**Computed shear modulus, transverse speed of sound, elastic constant C13 and density for a set of crystals of three elements**

Each row gives the shear modulus, transverse speed of sound, elastic constant C13 and density of one of 13 crystals of three elements, as calculated with PET-OMat-S in UPET.

| crystal | structure | shear modulus (GPa) | transverse speed of sound (km/s) | C13 (GPa) | density (g/cm³) |
|---|---|---|---|---|---|
| Si3PbC4 | P3m1 | 123 | 4.633 | 59.24 | 5.71 |
| HfTi4N5 | I4/m | 146 | 4.493 | 141.84 | 7.24 |
| Ta2MoC3 | P-3m1 | 169 | 3.684 | 232.51 | 12.47 |
| AlRhRu | I4mm | 80 | 2.945 | 194.55 | 9.26 |
| Al5NiCu | R3m | 29 | 2.618 | 75.79 | 4.22 |
| MgPbS2 | P4/mmm | 34 | 2.550 | 20.09 | 5.30 |
| CoCuPt | I4mm | 82 | 2.465 | 147.91 | 13.57 |
| Ni2PdPt | R3m | 79 | 2.463 | 125.20 | 13.01 |
| BaPt2B2 | I4/mmm | 54 | 2.320 | 25.48 | 10.01 |
| Ta3Mn3Al2 | R3m | 55 | 2.257 | 109.97 | 10.81 |
| BaCoF6 | R-3m | 17 | 1.967 | 26.62 | 4.51 |
| Li2FeTe2 | P-4m2 | 12 | 1.667 | 15.98 | 4.17 |
| In4CoPd | P4/mmm | 20 | 1.549 | 65.85 | 8.14 |

Where the shear modulus is higher, the transverse speed of sound is mostly higher too. Ni2PdPt and Al5NiCu do not fit. The shear modulus is higher for Ni2PdPt (79 GPa against 29 GPa), while the transverse speed of sound of Ni2PdPt is lower (2.463 km/s against 2.618 km/s). Shear modulus ranges from 12 GPa for Li2FeTe2 to 169 GPa for Ta2MoC3.